# Computed Debye temperature and Young's modulus of crystals of space group P3m1

Here we turn to 14 crystals of space group P3m1. Their Debye temperature and Young's modulus, as listed in the table, come from calculations with MACE-MPA-0 performed in MACE.

| crystal | elastic Debye temperature (K) | Young's modulus (GPa) |
|---|---|---|
| Mg6TeSe3S2 | 264 | 44 |
| TiAl2Mo3C2 | 554 | 258 |
| Zn2TeSe | 227 | 57 |
| V3CrMoN5 | 678 | 322 |
| ZrHfTiN3 | 580 | 347 |
| ZnHgTeSe | 162 | 40 |
| MgZn2HgS4 | 259 | 57 |
| Ti3Al2MoN2 | 654 | 276 |
| Zn5CdTeS5 | 251 | 54 |
| Co3PdPt2 | 347 | 223 |
| AlGaBi2 | 169 | 45 |
| NiRhRu2 | 486 | 350 |
| SiGe11 | 343 | 109 |
| EuZn2AsP | 276 | 83 |

At the upper end of the Debye temperature values stands V3CrMoN5 with 678 K. The lower end is held by ZnHgTeSe, with 162 K. Broadly speaking, Young's modulus and Debye temperature move together: the crystals whose Young's modulus is higher mostly show a higher Debye temperature. The tendency is not without exceptions. Thus Zn2TeSe has a higher Young's modulus than Mg6TeSe3S2 (57 GPa against 44 GPa), yet its Debye temperature is lower: 227 K compared with 264 K. The 3 crystals that contain nitrogen have a mean Debye temperature of 637 K, compared with 303 K for the rest.